Crystals that contain arsenic, effective hole mass, effective electron mass and band gap from calculation

Calculations with PW91 in GPAW give the effective hole mass, effective electron mass and band gap of the 11 crystals that contain arsenic shown in the table.

| crystal | hole mass (mₑ) | electron mass (mₑ) | band gap (eV) |
|---|---|---|---|
| Mg3AsP (Cmme) | 0.48 | 0.30 | 0.55 |
| Al2Ga4As5P (Cm) | 0.12 | 0.06 | 0.73 |
| Al2AsP (R3m) | 0.28 | 0.33 | 1.43 |
| Ga4As3P (Pc) | 0.07 | 0.03 | 0.40 |
| Al3SbAs2 (I-4m2) | 0.20 | 0.11 | 1.11 |
| Mg3As2 (Pn-3m) | 0.50 | 0.08 | 0.55 |
| Al4As3P (Amm2) | 0.25 | 0.31 | 1.35 |
| Ga3As2P (I-4m2) | 0.09 | 0.03 | 0.51 |
| Mg6AsP3 (R-3m) | 0.52 | 0.30 | 0.59 |
| Ga4As3P (P3m1) | 0.08 | 0.03 | 0.37 |
| Mg6As3P (R-3m) | 0.49 | 0.10 | 0.56 |

The band gap ranges from 0.37 eV for Ga4As3P (P3m1) to 1.43 eV for Al2AsP. Crystals with a larger band gap generally have a larger effective electron mass. Al2Ga4As5P departs from this: its band gap is larger than that of Mg3AsP (0.73 eV against 0.55 eV), yet its effective electron mass is smaller (0.06 mₑ against 0.30 mₑ).